## Table of minimum direct gap, electron affinity and ionisation energy, films that contain magnesium

The following table contains the minimum direct gap, electron affinity and ionisation energy of 17 films that contain magnesium. All values are calculated, using HSE06@PBE in GPAW. Structural relaxation was carried out separately, with PBE, before the present calculations.

```
crystal          crystal structure                    film  minimum direct gap (eV)  electron affinity (eV)  ionisation energy (eV)
MgF2(001)                   rutile                   7.7 Å                      8.1                   1.594                     9.7
MgSiO3(0001)                   R-3                   9.1 Å                      5.7                   0.925                     6.5
MgBe3O4(010)                    Cm                   7.1 Å                      5.6                   1.643                     7.2
MgNb2O6(100)               P-42_1m                   9.5 Å                      5.1                   3.908                     8.9
MgBeO2(11-20)                 P3m1                   7.6 Å                      5.0                   1.689                     6.7
MgO(110)               zinc blende                   9.8 Å                      4.6                   2.465                     6.9
Mg2ZnSnO4(001)                   –  9 Å, Sn at the surface                      3.7                   2.527                     5.8
CaMgC4(010)                     Cm                   5.5 Å                      3.7                   2.938                     6.6
MgZnSe2(11-20)                 R3m                   4.1 Å                      3.6                   3.162                     6.8
MgSiN2(100)                 Pna2_1                  10.6 Å                      3.5                   2.274                     5.7
MgZn2O3(010)                  Imm2                  14.7 Å                      3.3                   4.381                     7.6
MgCd2Se3(10-10)             P6_3mc                   3.8 Å                      2.8                   3.487                     6.3
Mg2ZnO3(001)                  Immm                   4.5 Å                      2.0                   3.279                     5.3
Mg2PBr(11-20)                  R3m                   8.5 Å                      2.0                   3.795                     5.7
MgBe2Pb2S5(100)               C2/m                  19.3 Å                      1.8                   4.756                     5.8
MgS(10-10)                  P6_3mc                  10.5 Å                      1.4                   3.673                     5.0
MgZn3O4(010)                  Amm2                  11.9 Å                      0.2                   6.109                     6.3
```

Of the crystals in the table, MgZn3O4(010) has the largest electron affinity (6.109 eV) and MgSiO3(0001) the smallest (0.925 eV). Crystals with a larger minimum direct gap tend to have a smaller electron affinity. Comparing MgNb2O6(100) with MgSiN2(100) gives a counterexample. The minimum direct gap is larger for MgNb2O6(100) (5.1 eV against 3.5 eV), while the electron affinity is larger (3.908 eV against 2.274 eV).